# Mean nearest-neighbour distance and surface energy of films with (001) faces that contain copper

For 11 films with (001) faces that contain copper, the table gives mean nearest-neighbour distance and surface energy. The values come from EAM calculations run in LAMMPS.

```json
[
  {"crystal": "CuAg(001)", "crystal structure": "C2/m", "film": "17.2 Å", "mean nearest-neighbour distance (Å)": 2.627, "surface energy (J/m²)": 1.197},
  {"crystal": "CuAu2(001)", "crystal structure": "C2/c", "film": "6.8 Å", "mean nearest-neighbour distance (Å)": 2.655, "surface energy (J/m²)": 1.277},
  {"crystal": "Cu(001)", "crystal structure": "fcc", "film": "19.6 Å", "mean nearest-neighbour distance (Å)": 2.549, "surface energy (J/m²)": 1.288},
  {"crystal": "AlCu5(001)", "crystal structure": "P2/m", "film": "12.6 Å", "mean nearest-neighbour distance (Å)": 2.548, "surface energy (J/m²)": 1.298},
  {"crystal": "Cu5Au(001)", "crystal structure": "P2/m", "film": "19.3 Å", "mean nearest-neighbour distance (Å)": 2.552, "surface energy (J/m²)": 1.309},
  {"crystal": "NiCu5(001)", "crystal structure": "P2/m", "film": "12.5 Å", "mean nearest-neighbour distance (Å)": 2.525, "surface energy (J/m²)": 1.462},
  {"crystal": "TiCu2(001)", "crystal structure": "Cmcm", "film": "10.9 Å", "mean nearest-neighbour distance (Å)": 2.571, "surface energy (J/m²)": 1.561},
  {"crystal": "Cu6Ag(001)", "crystal structure": "C2/m", "film": "17.2 Å", "mean nearest-neighbour distance (Å)": 2.542, "surface energy (J/m²)": 1.650},
  {"crystal": "Al2Cu2Pt(001)", "crystal structure": "C2/m", "film": "8.9 Å", "mean nearest-neighbour distance (Å)": 2.581, "surface energy (J/m²)": 1.694},
  {"crystal": "NiCu2(001)", "crystal structure": "Immm", "film": "11.2 Å", "mean nearest-neighbour distance (Å)": 2.505, "surface energy (J/m²)": 2.489},
  {"crystal": "Ni2Cu3(001)", "crystal structure": "C2/m", "film": "10.6 Å", "mean nearest-neighbour distance (Å)": 2.482, "surface energy (J/m²)": 2.841}
]
```

As a rule, the entries with a higher surface energy are those with a smaller mean nearest-neighbour distance. Al2Cu2Pt(001) and AlCu5(001) go against this: Al2Cu2Pt(001) has the higher surface energy of the two (1.694 J/m² against 1.298 J/m²), yet its mean nearest-neighbour distance is larger, 2.581 Å against 2.548 Å. A mean surface energy of 2.264 J/m² holds for the 3 crystals that contain nickel, against 1.409 J/m² for the rest. Of all entries, Ni2Cu3(001) has the highest surface energy (2.841 J/m²) and CuAg(001) the lowest (1.197 J/m²).